SIESTA was used to compute the densities of states near the Fermi level of 9 crystals that contain niobium with vdW-DF2. The table collects the results. The atom positions and cell shapes come from an earlier relaxation with r2SCAN. The mean atomic mass is not a calculated result. It follows directly from each formula.

```
crystal          DOS within 0.2 eV of the Fermi level (states/eV per atom)  mean atomic mass (u)
NbPt6Mo (P-6m2)                                                        0.6                   170
NbW (R-3m)                                                             1.2                   138
Nb3Au2 (I4/mmm)                                                        0.7                   135
NbRh6Mo (P-6m2)                                                        0.8                   101
NbGaRhRu (P4mm)                                                        0.7                    92
NbCuRhRu (P4mm)                                                        0.4                    90
NbAlRhRu (P4mm)                                                        0.7                    81
NbCo6Mo (P-6m2)                                                        1.0                    68
NbNi6Mo (P-6m2)                                                        0.7                    68
```

- The density of states near the Fermi level ranges from 0.4 states/eV per atom for NbCuRhRu up to 1.2 states/eV per atom for NbW.
- Knowing the mean atomic mass of a crystal in this table tells you little about its density of states near the Fermi level.
- 3 crystals in the table contain ruthenium. Their mean density of states near the Fermi level is 0.6 states/eV per atom. For the rest, it is 0.8 states/eV per atom.